The table lists band gap, surface energy, density of states near the Fermi level and work function for 14 films that contain calcium. All values were calculated with PBEsol in Quantum ESPRESSO 7.5.

```
crystal            crystal structure    film  band gap (eV)  surface energy (J/m²)  DOS within 0.2 eV of the Fermi level (states/eV per atom)  work function (eV)
CaPd2Ge2(100)                 I4/mmm   4.3 Å          0.000                    1.1                                                       0.72                 4.1
CaSb2(010)                      Cmcm   6.4 Å          0.000                    0.8                                                       0.84                 4.1
CaMn2Ge2(100)                 I4/mmm   7.9 Å          0.000                    1.6                                                       0.59                 4.0
CaSi2(10-11)                    R-3m  19.4 Å          0.000                    1.0                                                       0.35                 3.9
CaMgSi(11-20)                  P-6m2   9.1 Å          0.000                    0.9                                                       0.61                 3.8
CaMgSi2Ge2(11-20)                R3m   5.8 Å          0.000                    0.9                                                       0.53                 3.8
CaSi(100)                       Cmcm   9.0 Å          0.000                    1.1                                                       0.55                 3.5
Ca2Pd2Ge(100)                   Fdd2   4.9 Å          0.000                    1.2                                                       0.85                 3.4
CaZnAg(001)                     C2/m  21.1 Å          0.000                    0.7                                                       0.54                 3.0
CaLi2(100)                    I4/mmm  13.3 Å          0.000                    0.5                                                       0.81                 2.9
Ca2In(010)                      Pnma   5.3 Å          0.000                    0.6                                                       0.79                 2.9
CaCO(100)                       I4mm   7.2 Å          0.000                    0.5                                                       0.40                 2.8
Ba2Ca5(100)                     C2/m  13.1 Å          0.000                    0.5                                                       1.53                 2.7
Ca2N(11-20)                     R-3m   3.6 Å          0.000                    0.7                                                       0.40                 2.1
```

On the whole, work function follows surface energy: where the surface energy is higher, the work function tends to be larger. Ca2Pd2Ge(100) and CaSb2(010) go against this: Ca2Pd2Ge(100) has the higher surface energy of the two (1.2 J/m² against 0.8 J/m²), yet its work function is smaller, 3.4 eV against 4.1 eV. Likewise, Ca2N(11-20) has a higher surface energy than CaLi2(100), 0.7 J/m² compared with 0.5 J/m², while its work function is smaller, with 2.1 eV for Ca2N(11-20) and 2.9 eV for CaLi2(100). The 4 crystals that contain germanium have a mean surface energy of 1.2 J/m², the others one of 0.7 J/m².